### Table of formation energy and mean nearest-neighbour distance: crystals that contain antimony

I used SIESTA 5.4.2 with LDA to calculate the formation energy and mean nearest-neighbour distance of the 12 crystals that contain antimony in this table.

\begin{tabular}{lrrr}
\hline
crystal & structure & formation energy (eV/atom) & mean nearest-neighbour distance (Å) \\
\hline
BiSbAsN & R3m & 0.27 & 2.552 \\
InAlSb2 & R-3m & -0.02 & 2.881 \\
AuGe2SbTe5 & P3m1 & -0.03 & 2.916 \\
In4SbAs2N & Pm & -0.08 & 2.420 \\
AlGa3InSb5 & R3m & -0.11 & 2.649 \\
Ge2BiSbTe5 & P3m1 & -0.15 & 2.981 \\
ScHfV2Al4Sb4 & C222 & -0.18 & 2.738 \\
AlIn3Sb2As2 & C2 & -0.18 & 2.575 \\
Sb4Te3S3 & C2/m & -0.20 & 2.786 \\
GaSbTeSe2 & Cm & -0.26 & 2.728 \\
B3SbN2 & C2/m & -0.60 & 1.610 \\
Bi3SbBr4O4 & I4mm & -1.49 & 2.554 \\
\hline
\end{tabular}

There is no clear tendency linking mean nearest-neighbour distance and formation energy among these entries. For AlIn3Sb2As2 I get a mean nearest-neighbour distance of 2.575 Å and for Bi3SbBr4O4 one of 2.554 Å, so nearly the same. Their formation energies, -0.18 eV/atom and -1.49 eV/atom, are clearly apart.